**Overview of the formation energy and density of states near the Fermi level of crystals of space group I4mm that contain nitrogen**

Using SIESTA with PBE, I obtained the formation energy and density of states near the Fermi level of 11 crystals of space group I4mm that contain nitrogen, listed in the table below. Unlike the other columns, the mean atomic mass was not calculated but obtained from the formula.

```
crystal	formation energy (eV/atom)	DOS within 0.2 eV of the Fermi level (states/eV per atom)	mean atomic mass (u)
ZrTi3VN5	-1.747	0.513	36
ZrTiVN3	-1.642	0.568	39
Ti2SnN2O	-1.325	0.360	43
TiNb2CN2	-1.263	0.408	46
ZrTiMoN3	-1.387	0.491	46
Zr2NbCN2	-1.428	0.312	53
HfTi2N2O	-2.080	0.465	53
ZrHfTiN3	-1.917	0.355	60
HfTiNbN3	-1.688	0.356	60
Zr2HfCN2	-1.678	0.261	67
HfTaNbN3	-1.400	0.342	82
```

The lowest density of states near the Fermi level in this set is that of Zr2HfCN2 (0.261 states/eV per atom), and the highest is that of ZrTiVN3 (0.568 states/eV per atom). The density of states near the Fermi level and the mean atomic mass mostly move in opposite directions in this table: a higher density of states near the Fermi level usually goes with a lower mean atomic mass.

This does not hold for HfTi2N2O and Ti2SnN2O. Although the density of states near the Fermi level of HfTi2N2O is higher (0.465 states/eV per atom compared with 0.360 states/eV per atom), its mean atomic mass of 53 u is higher than the 43 u of Ti2SnN2O. The comparison of ZrHfTiN3 with Zr2NbCN2 gives another exception. The density of states near the Fermi level of ZrHfTiN3, 0.355 states/eV per atom, is higher than the 0.312 states/eV per atom of Zr2NbCN2, whereas the mean atomic mass of ZrHfTiN3, 60 u, is higher than the 53 u of Zr2NbCN2. The 8 crystals that contain titanium have a mean density of states near the Fermi level of 0.440 states/eV per atom, compared with 0.305 states/eV per atom for the others. Calculations of this kind cannot tell whether every crystal listed here can be synthesised, and some are known only as computed structures.